### Sulfur vacancies and their calculated maximum gap near the Fermi level, outward shift of the neighbours and defect formation energy

The maximum gap near the Fermi level, outward shift of the neighbours and defect formation energy of 7 sulfur vacancies are listed in the table below. All values were calculated at the PBEsol level with VASP.

| crystal | crystal structure | defect | max. gap near the Fermi level (eV) | mean outward shift of neighbours (Å) | defect formation energy (eV) |
|---|---|---|---|---|---|
| BeCd3Se2S2 | P3m1 | S vacancy (next to 4 Cd), cell of 31 atoms | 0.79 | -0.373 | 2.65 |
| K2Sb4S7 | C2/c | S vacancy (site 1 of 4), cell of 25 atoms | 0.79 | -0.293 | 1.43 |
| CdHgS2 | Cm | S vacancy (next to 1 Cd and 3 Hg), −2.4% biaxial strain in the (10-10) plane, cell of 31 atoms | 1.18 | -0.289 | 1.31 |
| Cd2SeS | P3m1 | S vacancy, cell of 35 atoms | 1.25 | -0.232 | 2.64 |
| MgS | wurtzite | S vacancy, +1.6% biaxial strain in the (0001) plane, cell of 35 atoms | 2.00 | -0.204 | 4.23 |
| CsLuS2 | P6_3/mmc | S vacancy, cell of 31 atoms | 1.26 | 0.078 | 4.74 |
| Rb2S | Pnma | S vacancy, cell of 23 atoms | 1.44 | 0.103 | 3.82 |

In most cases, the maximum gap near the Fermi level is larger where the outward shift of the neighbours is larger. An exception is found for the S vacancy in CsLuS2 and the S vacancy in MgS. The outward shift of the neighbours of the S vacancy in CsLuS2 is larger (0.078 Å against -0.204 Å), yet its maximum gap near the Fermi level is smaller (1.26 eV against 2.00 eV). Only neutral defects are treated here. Their energies are referenced to the pure elements, with which atoms are exchanged.